Maximum atomic spin moment and gap between filled and empty levels in a set of point defects in crystals that contain germanium

This table covers maximum atomic spin moment and gap between filled and empty levels for 9 point defects in crystals that contain germanium. The numbers come from calculations. They were run in the unnamed plane-wave code with r2SCAN+rVV10. The geometries were not relaxed in this step. They had been relaxed with PBEsol before.

```
crystal       crystal structure                                      defect  max. spin moment of an atom (μB)  gap between filled and empty levels (eV)
Si2GeSnO8                    C2                  Fe-doped, cell of 48 atoms                               3.0                                      1.02
TiNi4GeO8                 F-43m                                     3.12% N                               1.6                                      0.00
YNbGe2O8                    I-4  Ge vacancy (site 2 of 2), cell of 23 atoms                               0.7                                      0.38
SiGeO4                       C2                   N-doped, cell of 36 atoms                               0.5                                      1.72
SiGeSnN4                     Cm  Ge vacancy (6-fold site), cell of 27 atoms                               0.5                                      0.00
HfGe2N4                      Cc                   C-doped, cell of 28 atoms                               0.4                                      0.84
Mg4Si2GeSnN8                 P1  Mg vacancy (site 2 of 4), cell of 31 atoms                               0.4                                      0.00
ZrHfGeSnO8                  I-4                  Al-doped, cell of 48 atoms                               0.1                                      0.00
Ge2SiN4                      Pm   N vacancy (site 2 of 8), cell of 41 atoms                               0.1                                      0.97
```

Sort the crystals by maximum atomic spin moment. The gap between filled and empty levels then shows no clear order. Consider the crystals that contain oxygen. There are 5 of them. On average their maximum atomic spin moment is 1.2 μB, against 0.4 μB for the others.